The minimum direct gap and surface energy in the following table were computed in GPAW 26.7.0 with r2SCAN, for 7 films with (10-10) faces that contain sulfur.

\begin{tabular}{lrrrr}
\hline
crystal & crystal structure & film & minimum direct gap (eV) & surface energy (J/m²) \\
\hline
BeS(10-10) & wurtzite & 14.8 Å & 4.6 & 0.6 \\
ZnS(10-10) & wurtzite & 13.1 Å & 2.8 & 0.5 \\
ZnPbSeS(10-10) & P6\_3mc & 3.4 Å & 2.0 & 0.3 \\
CdPbSeS(10-10) & P6\_3mc & 7.1 Å & 2.0 & 0.2 \\
CdS(10-10) & wurtzite & 14.3 Å & 1.7 & 0.4 \\
Mg3Se2S(10-10) & P-3m1 & 13.1 Å & 1.3 & 1.1 \\
Cd2SeS(10-10) & P6\_3mc & 11.0 Å & 1.2 & 0.5 \\
\hline
\end{tabular}

Knowing the surface energy of one of these crystals doesn't tell you much about its minimum direct gap. For the 4 crystals that contain selenium, the average minimum direct gap is 1.6 eV. For all the others it is 3.0 eV.